Below you will find 6 crystals of space group Amm2 that contain arsenic. Their band gap, mean nearest-neighbour distance and formation energy were calculated with PBE, and the unnamed code was the program used. The column with the mean atomic mass is worked out from the formula and is not an output of the calculations.

| crystal | mean atomic mass (u) | band gap (eV) | mean nearest-neighbour distance (Å) | formation energy (eV/atom) |
|---|---|---|---|---|
| CdGeAs2 | 84 | 0.000 | 2.5180 | -0.0112 |
| Al2B2AsP3 | 30 | 0.376 | 2.1407 | -0.2047 |
| Al2In2AsP3 | 56 | 1.216 | 2.4563 | -0.4004 |
| Sr8Au5Pt3As8 | 120 | 0.000 | 2.7946 | -0.9723 |
| Al2Ga2AsP3 | 45 | 1.401 | 2.3947 | -0.4973 |
| Ga4Sb3As | 90 | 0.000 | 2.5960 | -0.1883 |

- Of the crystals listed, 3 contain phosphorus. Their mean band gap is 0.998 eV, while the others have a mean of 0.000 eV.
- Next, compare mean atomic mass and band gap. In this table, a higher mean atomic mass usually goes along with a smaller band gap.
- Exceptions do occur, such as Al2In2AsP3 compared with Al2B2AsP3. With 56 u against 30 u, Al2In2AsP3 has the higher mean atomic mass, but its band gap (1.216 eV) is larger than that of Al2B2AsP3 (0.376 eV).

Measured band gaps are usually larger than those calculated with PBE. One caution: a calculation like this cannot show that all of these crystals can be made, and some of them exist only on paper.